Below are the maximum shift of a host atom, density of states near the Fermi level and outward shift of the neighbours of 12 point defects in crystals that contain magnesium. Each value comes from a PBEsol calculation carried out in VASP.

| crystal | crystal structure | defect | max. shift of a host atom (Å) | DOS within 0.4 eV of the Fermi level (states/eV per atom) | mean outward shift of neighbours (Å) |
|---|---|---|---|---|---|
| Sr4LiMg | I422 | Sr-on-Mg antisite, cell of 24 atoms | 0.145 | 1.189 | 0.14 |
| MgAu | CsCl type | Mg-on-Au antisite, cell of 32 atoms | 0.136 | 0.287 | 0.11 |
| MgIr2Si | Heusler | Mg-on-Si antisite, cell of 32 atoms | 0.079 | 0.152 | 0.08 |
| La2MgNi2 | P4/mbm | Ni vacancy, cell of 29 atoms | 0.092 | 0.758 | 0.04 |
| Na4MgAu | I422 | Au vacancy, cell of 23 atoms | 0.096 | 0.411 | 0.01 |
| CaMg14Mn | Amm2 | Mg vacancy (site 6 of 7), cell of 31 atoms | 0.313 | 0.521 | -0.03 |
| Mg3AlPt2 | Fd-3m | Mg vacancy, cell of 23 atoms | 0.087 | 0.379 | -0.03 |
| Mg2Pb | CdI2 type | Mg-on-Pb antisite, cell of 27 atoms | 0.061 | 0.416 | -0.04 |
| BaMg4Si3 | P4/mmm | Ba vacancy, cell of 31 atoms | 0.103 | 0.232 | -0.04 |
| Mg6SnAs | Amm2 | Mg vacancy (next to 10 Mg and 2 Sn), cell of 31 atoms | 0.942 | 0.368 | -0.14 |
| Mg6CuSb | Amm2 | Cu-on-Sb antisite, cell of 32 atoms | 0.307 | 0.370 | -0.17 |
| LiMg2Pt | Heusler | Mg vacancy, cell of 31 atoms | 0.928 | 0.349 | -0.43 |

At 1.189 states/eV per atom, the density of states near the Fermi level of the Sr-on-Mg antisite in Sr4LiMg is the highest in the table. At the other end stands the Mg-on-Si antisite in MgIr2Si, whose density of states near the Fermi level of 0.152 states/eV per atom is the lowest. Knowing the density of states near the Fermi level of one of these crystals tells us little about its outward shift of the neighbours.